Listed below are 17 selenium-doped crystals with their distance to the site's neighbours and change in volume per atom, all calculated with r2SCAN+rVV10 using VASP 6.6.1.

```
crystal    crystal structure                      defect  mean distance to neighbours (Å)  change in volume (%)
Mo4Te5S3                  Cm  Se-doped, cell of 24 atoms                            2.566                   0.8
SrBi2O4                 C2/m  Se-doped, cell of 28 atoms                            2.586                  10.5
YSc2N3                  Pmmm  Se-doped, cell of 24 atoms                            2.580                   5.4
HfPtSn2S8               P3m1  Se-doped, cell of 36 atoms                            2.669                   0.7
ZrSnS4                  P2/m  Se-doped, cell of 24 atoms                            2.708                   0.9
SnS2               CdI2 type  Se-doped, cell of 27 atoms                            2.545                  -0.7
SnSb2Te4                R-3m  Se-doped, cell of 28 atoms                            2.822                  -1.1
MoPI                  P6_3mc  Se-doped, cell of 24 atoms                            2.541                  -1.1
Sr3P4                   Fdd2  Se-doped, cell of 28 atoms                            2.660                   1.3
TaNbN2                  Pmm2  Se-doped, cell of 24 atoms                            2.403                   5.2
NbW2SnS8               P-6m2  Se-doped, cell of 36 atoms                            2.594                   0.6
HfPtTe2S2                 Pm  Se-doped, cell of 24 atoms                            2.600                   0.7
GeBiSbTe4                R3m  Se-doped, cell of 28 atoms                            2.870                  -1.0
MoTeS                  P-6m2  Se-doped, cell of 24 atoms                            2.566                   0.9
WMoTe4                 P-6m2  Se-doped, cell of 24 atoms                            2.551                  -1.1
RuAs2                   Pnnm  Se-doped, cell of 24 atoms                            2.488                   0.4
GeSb2S4                  R3m  Se-doped, cell of 28 atoms                            2.776                   1.1
```

The largest distance to the site's neighbours in the table belongs to Se-doped GeBiSbTe4, at 2.870 Å, and the smallest to Se-doped TaNbN2, at 2.403 Å. Within this table, the change in volume per atom cannot be read from the distance to the site's neighbours. With a distance to the site's neighbours of 2.580 Å, Se-doped YSc2N3 is close to Se-doped NbW2SnS8 at 2.594 Å. The change in volume per atom of Se-doped YSc2N3, 5.4 %, differs clearly from the 0.6 % of Se-doped NbW2SnS8.